The distance to the site's neighbours and change in volume per atom shown below were not measured but calculated, with PBEsol in VASP 6.6.1, for 12 point defects in crystals that contain gallium.

```
crystal,crystal structure,defect,mean distance to neighbours (Å),change in volume (%)
GaAl3N4,P-43m,6.25% C,1.957,1.08
Ga5InN6,R3,10% Zn,2.003,0.25
GaAlN2,C222,"Cd-doped, −1.5% biaxial strain in the (110) plane, cell of 32 atoms",2.157,2.06
GaInO3,P6_3/mmc,5.56% F,2.278,2.08
Ga6As5P,P3m1,"Si-doped, cell of 36 atoms",2.347,0.22
Ga3Sb2As,P3m1,"P-doped, cell of 24 atoms",2.408,-3.02
Ga2SbAs,Pmm2,"12.5% Ge, −0.8% biaxial strain in the (100) plane",2.423,-0.96
Ga2BiSe4,P4/nnc,"Zn-doped, cell of 28 atoms",2.468,-1.54
GaNi6Si,P4/mmm,16.7% Pt,2.546,6.69
Al7GaSb4As4,Cm,12.5% Sn,2.621,-0.07
Al3GaBiAs3,R3m,"Sn-doped, cell of 32 atoms",2.665,1.76
Ga4SbAs3,P3m1,"Pb-doped, cell of 32 atoms",2.769,2.51
```

If we sort the table by change in volume per atom, GaNi6Si with 16.7% Pt comes out on top with 6.69 %, and P-doped Ga3Sb2As sits at the bottom with −3.02 %. If we compare the distance to the site's neighbours with the change in volume per atom, no clear pattern appears in these data.